This table contains calculated distance to the site's neighbours and substitution energy for 6 chlorine-doped crystals. Method: PBEsol. Program: VASP.

| crystal | crystal structure | defect | mean distance to neighbours (Å) | substitution energy (eV) |
|---|---|---|---|---|
| Ba2AgIO6 | Fm-3m | Cl-doped, cell of 40 atoms | 1.7542 | 5.4 |
| RuS2 | Pa-3 | Cl-doped, cell of 24 atoms | 2.4197 | 1.3 |
| Zn2SeS | R3m | Cl-doped, cell of 32 atoms | 2.5535 | 1.5 |
| TaSeS | – | Cl-doped, sheet, cell of 36 atoms | 2.5696 | −0.6 |
| ZnSe | wurtzite | Cl-doped, cell of 36 atoms | 2.5707 | 1.2 |
| In2TeC | R3m | Cl-doped, cell of 28 atoms | 2.8892 | −0.5 |

The substitution energy is highest for Cl-doped Ba2AgIO6 (5.4 eV) and lowest for Cl-doped TaSeS (−0.6 eV). A larger distance to the site's neighbours mostly goes with a lower substitution energy in this set. Against the trend, Cl-doped Zn2SeS, although its distance to the site's neighbours (2.5535 Å) is larger than that of Cl-doped RuS2 (2.4197 Å), has a substitution energy of 1.5 eV, which is higher than the 1.3 eV of Cl-doped RuS2. Neutral defects only. The reference for exchanged atoms is the pure elements.